Listed below are 11 crystals of the CdI2 type together with their Fermi velocity, lattice parameter c, minimum optical phonon frequency and volume per atom. These quantities were computed at the PBE level, and VASP 6.6.1 was used for all calculations.

| crystal | mean Fermi velocity (×10⁵ m/s) | c (Å) | min. optical phonon at Γ (cm⁻¹) | volume per atom (Å³) |
|---|---|---|---|---|
| Ta2B | 3.86 | 5.043 | 122 | 14.7 |
| V2N | 3.91 | 4.427 | 220 | 10.6 |
| LiSi2 | 5.54 | 4.407 | 170 | 18.5 |
| NiRu2 | 3.56 | 6.382 | 102 | 13.0 |
| IrTe2 | 5.26 | 5.534 | 116 | 25.4 |
| AuPt2 | 3.97 | 7.064 | 54 | 16.3 |
| CaSi2 | 6.36 | 4.937 | 174 | 21.6 |
| Ta2N | 6.49 | 4.881 | 96 | 13.6 |
| V2B | 2.92 | 4.592 | 232 | 11.5 |
| Nb2N | 6.07 | 4.848 | 150 | 13.8 |
| Al2Tl | 11.50 | 7.718 | 20 | 22.0 |

The highest minimum optical phonon frequency in the table is found for V2B (232 cm⁻¹), and the lowest for Al2Tl (20 cm⁻¹). On the whole, crystals with a larger lattice parameter c are found to have a lower minimum optical phonon frequency. An exception is found for Ta2B and Ta2N. The lattice parameter c of Ta2B is larger (5.043 Å against 4.881 Å), yet its minimum optical phonon frequency is higher (122 cm⁻¹ against 96 cm⁻¹). In the series V2N 220 cm⁻¹, Nb2N 150 cm⁻¹, Ta2N 96 cm⁻¹, only one element changes, moving down a group of the periodic table, and the minimum optical phonon frequency decreases at each step.